For 13 crystals of space group C2, the table gives the density, band gap and volume per atom as calculated in the unnamed plane-wave code at the PBE level. The mean atomic mass was obtained from the formula and is not an output of the runs.

```json
[
  {"crystal": "GaIn15O24", "density (g/cm³)": 6.7, "band gap (eV)": 0.93, "volume per atom (Å³)": 13.4, "mean atomic mass (u)": 54.4},
  {"crystal": "ZnS4", "density (g/cm³)": 2.9, "band gap (eV)": 1.54, "volume per atom (Å³)": 22.5, "mean atomic mass (u)": 38.7},
  {"crystal": "HfO2", "density (g/cm³)": 10.2, "band gap (eV)": 4.67, "volume per atom (Å³)": 11.4, "mean atomic mass (u)": 70.2},
  {"crystal": "B3P", "density (g/cm³)": 2.9, "band gap (eV)": 0.00, "volume per atom (Å³)": 9.1, "mean atomic mass (u)": 15.9},
  {"crystal": "CaH5", "density (g/cm³)": 1.4, "band gap (eV)": 0.00, "volume per atom (Å³)": 8.8, "mean atomic mass (u)": 7.5},
  {"crystal": "Pd2Bi2Te", "density (g/cm³)": 9.8, "band gap (eV)": 0.00, "volume per atom (Å³)": 25.8, "mean atomic mass (u)": 151.7},
  {"crystal": "Hf2SiO6", "density (g/cm³)": 4.2, "band gap (eV)": 4.61, "volume per atom (Å³)": 20.9, "mean atomic mass (u)": 53.5},
  {"crystal": "Cu2H3", "density (g/cm³)": 5.8, "band gap (eV)": 0.00, "volume per atom (Å³)": 7.5, "mean atomic mass (u)": 26.0},
  {"crystal": "CuSb2", "density (g/cm³)": 7.3, "band gap (eV)": 0.00, "volume per atom (Å³)": 23.3, "mean atomic mass (u)": 102.4},
  {"crystal": "Hf16N5", "density (g/cm³)": 13.0, "band gap (eV)": 0.00, "volume per atom (Å³)": 17.8, "mean atomic mass (u)": 139.3},
  {"crystal": "HfSi2O6", "density (g/cm³)": 3.8, "band gap (eV)": 5.03, "volume per atom (Å³)": 16.2, "mean atomic mass (u)": 36.7},
  {"crystal": "CdHg2O3", "density (g/cm³)": 9.2, "band gap (eV)": 0.87, "volume per atom (Å³)": 16.9, "mean atomic mass (u)": 93.6},
  {"crystal": "Cd2HgSe3", "density (g/cm³)": 6.7, "band gap (eV)": 0.66, "volume per atom (Å³)": 27.2, "mean atomic mass (u)": 110.4}
]
```

Knowing the band gap of a crystal in this table tells little about its mean atomic mass.